# Computed basal-plane Drude plasma energy, density of states near the Fermi level, density and lattice parameter a of crystals with the hcp structure

The table lists the basal-plane Drude plasma energy, density of states near the Fermi level, density and lattice parameter a of 12 crystals with the hcp structure, which we calculate with PBE in VASP 6.6.1.

| crystal | basal-plane Drude plasma energy (eV) | DOS within 0.2 eV of the Fermi level (states/eV per atom) | density (g/cm³) | a (Å) |
|---|---|---|---|---|
| Be | 6.10 | 0.1 | 1.9 | 2.2678 |
| Sr | 2.23 | 1.4 | 2.6 | 4.2490 |
| Ti | 3.76 | 1.1 | 4.6 | 2.9338 |
| Hf | 4.09 | 0.8 | 13.2 | 3.2024 |
| Sc | 3.08 | 2.0 | 3.0 | 3.3209 |
| Bi | 9.14 | 0.6 | 11.0 | 3.5238 |
| Lu | 3.46 | 1.7 | 10.0 | 3.5103 |
| Pb | 8.23 | 0.6 | 10.8 | 3.5151 |
| Na | 5.99 | 0.5 | 1.0 | 3.7245 |
| Ag | 8.89 | 0.3 | 10.0 | 2.9330 |
| Al | 12.52 | 0.4 | 2.7 | 2.8401 |
| Os | 7.87 | 0.6 | 22.1 | 2.7538 |

- A higher basal-plane Drude plasma energy tends to go with a lower density of states near the Fermi level in this set.
- Bi and Be run against this tendency: Bi has the higher basal-plane Drude plasma energy of the two (9.14 eV against 6.10 eV), yet its density of states near the Fermi level, 0.6 states/eV per atom, is higher than that of Be, 0.1 states/eV per atom.
- Pb and Na likewise break the pattern. Pb shows the higher basal-plane Drude plasma energy, 8.23 eV compared with 5.99 eV, but its density of states near the Fermi level is higher, at 0.6 states/eV per atom compared with 0.5 states/eV per atom for Na.